Here we look at 10 antimony-doped crystals. Their density of states near the Fermi level and change in volume per atom were calculated in the unnamed code with PBEsol, and the table below shows the results.

| crystal | crystal structure | defect | DOS within 0.4 eV of the Fermi level (states/eV per atom) | change in volume (%) |
|---|---|---|---|---|
| Y2Al3SiSn | Cm | Sb-doped, cell of 28 atoms | 0.28 | −0.027 |
| IrSn2 | fluorite | Sb-doped, cell of 24 atoms | 0.43 | 0.244 |
| CuAg5Sn2 | Pm | Sb-doped, cell of 32 atoms | 0.27 | 0.427 |
| Ti | hcp | Sb-doped, cell of 36 atoms | 1.28 | 0.508 |
| Si3Ge3Sn2C2 | R3m | Sb-doped, cell of 30 atoms | 0.21 | 0.647 |
| Cu3AsSe4 | I-42m | Sb-doped, cell of 32 atoms | 0.40 | 1.063 |
| Zr5TaGe4 | P4/m | Sb-doped, cell of 30 atoms | 0.61 | 1.422 |
| V3Ge | Pm-3n | Sb-doped, cell of 32 atoms | 1.23 | 1.433 |
| Si7Ge2SnC6 | Pm | Sb-doped, cell of 32 atoms | 0.15 | 2.137 |
| VO2 | P4_2/mnm | Sb-doped, cell of 24 atoms | 0.47 | 3.446 |

The change in volume per atom is largest for Sb-doped VO2, at 3.446 %, and smallest for Sb-doped Y2Al3SiSn, at −0.027 %. For this set of crystals, the change in volume per atom neither rises nor falls in any recognisable way with the density of states near the Fermi level.